## Results for gallium-doped crystals: change in volume per atom and distance to the site's neighbours

The following table holds calculated change in volume per atom and distance to the site's neighbours for 14 gallium-doped crystals. The calculations used GFN1-xTB and were run in tblite.

```
crystal    crystal structure                                                                 defect  change in volume (%)  mean distance to neighbours (Å)
C                   I4_1/amd      Ga-doped, −1% biaxial strain in the (001) plane, cell of 32 atoms                  3.74                           1.8260
BN                  wurtzite                                             Ga-doped, cell of 72 atoms                  2.59                           1.8002
Si5SnC6                   Pm                                             Ga-doped, cell of 24 atoms                  1.60                           2.0816
Si3Ge5Sn2                 C2                                             Ga-doped, cell of 30 atoms                  0.86                           2.5131
Si7Sn                  P-4m2                                             Ga-doped, cell of 32 atoms                  0.85                           2.5385
SiC                 wurtzite  Ga-doped, −0.75% biaxial strain in the (0001) plane, cell of 36 atoms                  0.66                           2.0536
SiGe                      Pm                                             Ga-doped, cell of 32 atoms                  0.65                           2.5459
Si3Ge                   P3m1                                             Ga-doped, cell of 36 atoms                  0.56                           2.5164
Ru                       hcp                                             Ga-doped, cell of 36 atoms                  0.48                           2.7911
Al2AsP                   R3m                                             Ga-doped, cell of 28 atoms                  0.43                           2.4697
Ge                   diamond                                             Ga-doped, cell of 32 atoms                  0.37                           2.5467
AlP                 wurtzite                                             Ga-doped, cell of 36 atoms                  0.13                           2.4707
Ge7Sn                   Pmm2                                             Ga-doped, cell of 32 atoms                 −0.34                           2.5402
Si3Sn                 P2_1/m                                             Ga-doped, cell of 32 atoms                 −1.77                           2.6684
```

The change in volume per atom and the distance to the site's neighbours mostly move in opposite directions: crystals with a larger change in volume per atom usually show a smaller distance to the site's neighbours. Ga-doped SiGe and Ga-doped AlP depart from this pattern. The change in volume per atom is larger for Ga-doped SiGe (0.65 %) than for Ga-doped AlP (0.13 %), yet the distance to the site's neighbours of Ga-doped SiGe, at 2.5459 Å, is larger than the 2.4707 Å found for Ga-doped AlP. Averaged over the 3 crystals that contain carbon, the distance to the site's neighbours is 1.9871 Å. Over the remaining crystals it is 2.4910 Å.